Crystals of space group P4mm: calculated minimum direct gaps

I ran PBE+rVV10L calculations in VASP for 6 crystals of space group P4mm and collected their minimum direct gaps in the table below. The geometries come from an earlier relaxation with rVV10. The mean atomic mass in the table is not a calculated result. It follows directly from the chemical formula.

```
crystal  minimum direct gap (eV)  mean atomic mass (u)
MgSnO2                     1.940                 43.75
ZnSnO2                     1.809                 54.02
GeSnO2                     2.007                 55.83
ZnSn3O4                    1.596                 60.69
CdSnO2                     1.191                 65.78
CdSn3O4                    1.267                 66.57
```

I find the largest minimum direct gap for GeSnO2, 2.007 eV, and the smallest minimum direct gap for CdSnO2, 1.191 eV. I see a tendency for the minimum direct gap to run against the mean atomic mass: where the mean atomic mass is higher, the minimum direct gap is mostly smaller. An example against the trend: GeSnO2 has a higher mean atomic mass than MgSnO2, 55.83 u compared with 43.75 u, and still a larger minimum direct gap, 2.007 eV compared with 1.940 eV.